Point defects in crystals that contain selenium: calculated distance to the site's neighbours, maximum gap near the Fermi level and change in volume per atom

For 13 point defects in crystals that contain selenium, we calculated the distance to the site's neighbours, maximum gap near the Fermi level and change in volume per atom with PBE+D3(BJ), using the unnamed plane-wave code, and collect the results in the following table.

```json
[
  {"crystal": "Mo4SeS7", "crystal structure": "P3m1", "defect": "In-doped, cell of 48 atoms", "mean distance to neighbours (Å)": 2.6130, "max. gap near the Fermi level (eV)": 0.40, "change in volume (%)": 1.22},
  {"crystal": "GaInSe2", "crystal structure": "Pm", "defect": "Cd-doped, cell of 32 atoms", "mean distance to neighbours (Å)": 2.6626, "max. gap near the Fermi level (eV)": 0.26, "change in volume (%)": 0.35},
  {"crystal": "PtSnSeS3", "crystal structure": "P3m1", "defect": "11.1% Sb, −0.8% biaxial strain in the (0001) plane", "mean distance to neighbours (Å)": 2.5718, "max. gap near the Fermi level (eV)": 0.57, "change in volume (%)": 0.18},
  {"crystal": "MoSe2", "crystal structure": "R3m", "defect": "4.17% Cl, −0.75% biaxial strain in the (0001) plane", "mean distance to neighbours (Å)": 2.4713, "max. gap near the Fermi level (eV)": 0.74, "change in volume (%)": -0.11},
  {"crystal": "GaInTeSe", "crystal structure": "Cm", "defect": "Br-doped, cell of 32 atoms", "mean distance to neighbours (Å)": 2.7934, "max. gap near the Fermi level (eV)": 0.31, "change in volume (%)": -0.17},
  {"crystal": "Al2SeS", "crystal structure": "P-6m2", "defect": "Cl-doped, cell of 72 atoms", "mean distance to neighbours (Å)": 2.5194, "max. gap near the Fermi level (eV)": 1.06, "change in volume (%)": -0.23},
  {"crystal": "WMoTe2Se2", "crystal structure": "P3m1", "defect": "I-doped, cell of 24 atoms", "mean distance to neighbours (Å)": 2.7599, "max. gap near the Fermi level (eV)": 0.29, "change in volume (%)": -0.30},
  {"crystal": "W2TeSe3", "crystal structure": "P3m1", "defect": "11.1% P", "mean distance to neighbours (Å)": 2.4399, "max. gap near the Fermi level (eV)": 0.72, "change in volume (%)": -0.86},
  {"crystal": "ScSbTeSe2", "crystal structure": "R3m", "defect": "S-doped, cell of 35 atoms", "mean distance to neighbours (Å)": 2.4928, "max. gap near the Fermi level (eV)": 0.56, "change in volume (%)": -0.91},
  {"crystal": "Sb4Te3Se3", "crystal structure": "Pm", "defect": "Ge-doped, cell of 40 atoms", "mean distance to neighbours (Å)": 2.9215, "max. gap near the Fermi level (eV)": 0.36, "change in volume (%)": -1.03},
  {"crystal": "WSe2", "crystal structure": "P6_3/mmc", "defect": "As-doped, −0.5% biaxial strain in the (0001) plane, cell of 24 atoms", "mean distance to neighbours (Å)": 2.5338, "max. gap near the Fermi level (eV)": 0.65, "change in volume (%)": -1.12},
  {"crystal": "Sb2TeSeS", "crystal structure": "P2/m", "defect": "Ge-doped, cell of 40 atoms", "mean distance to neighbours (Å)": 2.8606, "max. gap near the Fermi level (eV)": 0.44, "change in volume (%)": -1.60},
  {"crystal": "Bi2Se3", "crystal structure": "R-3m", "defect": "16.7% P", "mean distance to neighbours (Å)": 2.7287, "max. gap near the Fermi level (eV)": 0.46, "change in volume (%)": -4.18}
]
```

In most cases, a larger maximum gap near the Fermi level goes together with a smaller distance to the site's neighbours. Ge-doped Sb2TeSeS is an exception to this trend: its maximum gap near the Fermi level is larger than that of Cd-doped GaInSe2 (0.44 eV against 0.26 eV), yet its distance to the site's neighbours is larger (2.8606 Å against 2.6626 Å). The comparison of Cl-doped Al2SeS with W2TeSe3 with 11.1% P gives a further counterexample. The maximum gap near the Fermi level is larger for Cl-doped Al2SeS (1.06 eV) than for W2TeSe3 with 11.1% P (0.72 eV), while the distance to the site's neighbours is larger for Cl-doped Al2SeS (2.5194 Å) than for W2TeSe3 with 11.1% P (2.4399 Å). The largest maximum gap near the Fermi level in the table belongs to Cl-doped Al2SeS, with 1.06 eV, and the smallest maximum gap near the Fermi level to Cd-doped GaInSe2, with 0.26 eV.